Here, 11 crystals of space group P4/nmm are listed with their formation energy and volume per atom. Each value was computed with HSE06 in VASP.

| crystal | formation energy (eV/atom) | volume per atom (Å³) |
|---|---|---|
| SrZnAsF | -2.0390 | 19.44 |
| ScAlN2 | -1.6466 | 9.95 |
| ZrS | -1.6089 | 17.68 |
| Na2InH4O4F | -1.5162 | 12.66 |
| BaHfN2 | -1.4861 | 17.72 |
| Na2InH4ClO4 | -1.4055 | 13.45 |
| Na2InH4BrO4 | -1.3849 | 13.90 |
| Na2InH4IO4 | -1.3350 | 14.79 |
| RbLiS | -1.2790 | 23.61 |
| RbKS | -1.0675 | 34.06 |
| CoSiGe | -0.1235 | 13.31 |

The formation energy ranges from -2.0390 eV/atom for SrZnAsF to -0.1235 eV/atom for CoSiGe. There is no obvious pattern linking the volume per atom to the formation energy in these data. Na2InH4ClO4 and CoSiGe have nearly the same volume per atom, 13.45 Å³ and 13.31 Å³. Their formation energy, however, is clearly different: -1.4055 eV/atom against -0.1235 eV/atom.